### Poisson's ratio and Young's modulus for a set of crystals that contain platinum

This table summarizes Poisson's ratio and Young's modulus of 14 crystals that contain platinum, as computed at the SevenNet-l3i5 level with SevenNet. No conclusion on whether these crystals can be made follows from the calculations, and some have never been made.

```
crystal               Poisson's ratio  Young's modulus (GPa)
Pt2SiGe3 (Pn-3m)                0.464                     25
PtS (rock salt)                 0.450                     39
CoPt2W2Si4 (P3m1)               0.434                     70
PtSi4 (Ccce)                    0.384                     82
Al7Ni5Pt2 (P2/m)                0.415                     85
YPtSb (half-Heusler)            0.333                    100
NiPt4W2Si5 (Pm)                 0.397                    116
AlAgPtIr (P4mm)                 0.379                    119
Al4CoNiPt2 (Pm)                 0.366                    136
Ti2NiPtSi2 (Pmn2_1)             0.331                    177
FeNi2Pt (Pmm2)                  0.325                    191
CoNi2Pt12 (I4/m)                0.377                    193
CoNi2Pt (Pmmm)                  0.345                    213
MnPt3 (Cu3Au type)              0.330                    223
```

The data show a tendency for Young's modulus to be lower where Poisson's ratio is higher. Compared with YPtSb, CoNi2Pt12 has a higher Poisson's ratio (0.377 versus 0.333) and yet a higher Young's modulus (193 GPa versus 100 GPa). A further exception is CoNi2Pt: its Poisson's ratio of 0.345 is higher than the 0.331 of Ti2NiPtSi2, yet its Young's modulus of 213 GPa is higher than that of Ti2NiPtSi2 (177 GPa). The highest Poisson's ratio in the table belongs to Pt2SiGe3 (0.464), the lowest to FeNi2Pt (0.325). YPtSb and MnPt3 have nearly equal Poisson's ratios (0.333 and 0.330) but clearly different Young's moduli (100 GPa and 223 GPa).